Silicon-doped crystals compared by distance to the site's neighbours and substitution energy

The table below lists the calculated distance to the site's neighbours and substitution energy of 11 silicon-doped crystals. All values were obtained with r2SCAN in VASP.

```
crystal,crystal structure,defect,mean distance to neighbours (Å),substitution energy (eV)
ZnGa2S4,I-4,"Si-doped, cell of 35 atoms",2.2477,2.5
AlGaAsP,P3m1,"Si-doped, cell of 32 atoms",2.3554,1.6
Al2Ga4As3P3,Pm,"Si-doped, cell of 24 atoms",2.4040,2.2
AlCuTeS,I2_12_12_1,"Si-doped, cell of 32 atoms",2.4919,2.6
AlRu,CsCl type,"Si-doped, cell of 32 atoms",2.5278,-0.4
Al2BAs3,P3m1,"Si-doped, cell of 36 atoms",2.5305,-0.7
ZrCoSb,half-Heusler,"Si-doped, cell of 24 atoms",2.5591,0.9
TiAlRu2,Heusler,"Si-doped, cell of 32 atoms",2.5840,-0.6
BaAl4,I4/mmm,"Si-doped, cell of 25 atoms",2.6400,0.0
NbAl10W,P312,"Si-doped, cell of 48 atoms",2.7756,0.3
Nb3Sn,Pm-3n,"Si-doped, cell of 32 atoms",2.8470,-0.7
```

The spread in distance to the site's neighbours is bounded by Si-doped ZnGa2S4, at 2.2477 Å, and Si-doped Nb3Sn, at 2.8470 Å. Broadly speaking, substitution energy and distance to the site's neighbours move in opposite directions in this table.

One departure from the rule concerns Si-doped NbAl10W and Si-doped Al2BAs3. Although Si-doped NbAl10W has the higher substitution energy (0.3 eV, compared with -0.7 eV), its distance to the site's neighbours of 2.7756 Å is larger than the 2.5305 Å of Si-doped Al2BAs3. A further departure from the trend concerns Si-doped AlCuTeS and Si-doped AlGaAsP. Although the substitution energy of Si-doped AlCuTeS is higher, at 2.6 eV compared with 1.6 eV, its distance to the site's neighbours is larger, with 2.4919 Å against 2.3554 Å for Si-doped AlGaAsP. Each defect is neutral, and its energy is calculated for atoms exchanged with the pure elements.